Calculations with PBEsol in SIESTA supply the surface energy and work function of the 10 films with (100) faces gathered in the following table.

```
crystal	crystal structure	film	surface energy (J/m²)	work function (eV)
GaIn4Te5(100)	C2/m	12.4 Å	0.44	4.201
AlCuAg(100)	I4mm	6.3 Å	1.72	3.807
MoP2(100)	C2/m	11.1 Å	1.80	4.668
PtSi(100)	Pnma	5.6 Å	1.91	5.119
TiPt(100)	Pmma	11.4 Å	2.25	3.706
Al4Ni3Pt(100)	Cmmm	5.8 Å	2.47	3.986
Mn2CoNiP2(100)	Pmn2_1	5.1 Å	2.48	4.374
ZrSi(100)	Pnma	3.5 Å	2.65	2.663
TiSi(100)	Pnma	12.9 Å	2.73	2.682
RhRu5(100)	C2/m	13.1 Å	3.11	5.072
```

No clear connection between the surface energy and the work function appears in these data. The work function ranges from 2.663 eV for ZrSi(100) to 5.119 eV for PtSi(100). The 3 crystals that contain silicon have a mean work function of 3.488 eV, the others one of 4.259 eV.